**Tabulated formation energy and mean nearest-neighbour distance for crystals of space group R3**

Each of the 11 crystals of space group R3 in the table has been treated with r2SCAN in GPAW, and the formation energy and mean nearest-neighbour distance given there are the results of these calculations.

| crystal | formation energy (eV/atom) | mean nearest-neighbour distance (Å) |
|---|---|---|
| Au4SnSb | 0.0579 | 2.863 |
| In6NiCu2Ag3Au3 | -0.0876 | 2.697 |
| Nb3AlPtW3 | -0.1693 | 2.595 |
| Ag3SBr | -0.2827 | 2.588 |
| RuMo3Ge4 | -0.1226 | 2.475 |
| Ru3MoGe4 | -0.2120 | 2.450 |
| Zr6CN3 | -1.3893 | 2.272 |
| Ge4P7N | 0.1734 | 2.133 |
| LaLuYAlO6 | -3.5120 | 2.059 |
| ZnCuSn2O6 | -1.4785 | 2.030 |
| AlIn3O6 | -2.1429 | 1.997 |

The mean nearest-neighbour distance ranges from 1.997 Å for AlIn3O6 to 2.863 Å for Au4SnSb. The table shows a general tendency for the formation energy to rise with the mean nearest-neighbour distance, even if individual crystals depart from it. Counter to this trend, the mean nearest-neighbour distance of Nb3AlPtW3 (2.595 Å) is larger than that of Ge4P7N (2.133 Å), and yet the formation energy of Nb3AlPtW3 (-0.1693 eV/atom) is lower than that of Ge4P7N (0.1734 eV/atom).